### Crystals of three elements: minimum optical phonon frequency, Poisson's ratio and bulk modulus

The minimum optical phonon frequency, Poisson's ratio and bulk modulus of 12 crystals of three elements were calculated with SevenNet-l3i5, using SevenNet, and are given in the table.

| crystal | structure | min. optical phonon at Γ (cm⁻¹) | Poisson's ratio | bulk modulus (GPa) |
|---|---|---|---|---|
| Na2TeO4 | Fddd | 41.72 | 0.305 | 28.56 |
| Ca2In2O5 | C2/c | −177.28 | 0.309 | 101.31 |
| Ta2NbSi6 | C222 | 107.76 | 0.302 | 180.50 |
| La3ZrO | Pm-3m | 45.87 | 0.370 | 62.30 |
| AlCu2Ir | Cmmm | 71.02 | 0.355 | 185.19 |
| Pb2SeS | C2/m | 18.06 | 0.298 | 48.74 |
| Sc6AsN5 | P31m | 112.77 | 0.381 | 109.95 |
| Al2SbAs | P-4m2 | 83.11 | 0.328 | 58.38 |
| AlCuRu2 | I-4m2 | 87.17 | 0.423 | 207.20 |
| TiMoN2 | Pmm2 | 109.83 | 0.322 | 259.74 |
| ScAlO3 | R3c | 228.38 | 0.279 | 184.91 |
| ZrHfN2 | P-6m2 | 147.69 | 0.286 | 268.28 |

The minimum optical phonon frequency of ScAlO3, 228.38 cm⁻¹, is the highest in the table. That of Ca2In2O5, −177.28 cm⁻¹, is the lowest. Minimum optical phonon frequency tends to be higher where bulk modulus is higher. Compare AlCu2Ir and Sc6AsN5. AlCu2Ir has a higher bulk modulus (185.19 GPa vs 109.95 GPa), but its minimum optical phonon frequency is lower: 71.02 cm⁻¹ vs 112.77 cm⁻¹. A further exception is TiMoN2 versus ScAlO3. Despite the higher bulk modulus of TiMoN2, 259.74 GPa against 184.91 GPa, its minimum optical phonon frequency is lower, 109.83 cm⁻¹ against 228.38 cm⁻¹.

The negative values are imaginary phonon frequencies. They indicate that the structure is not stable in this form.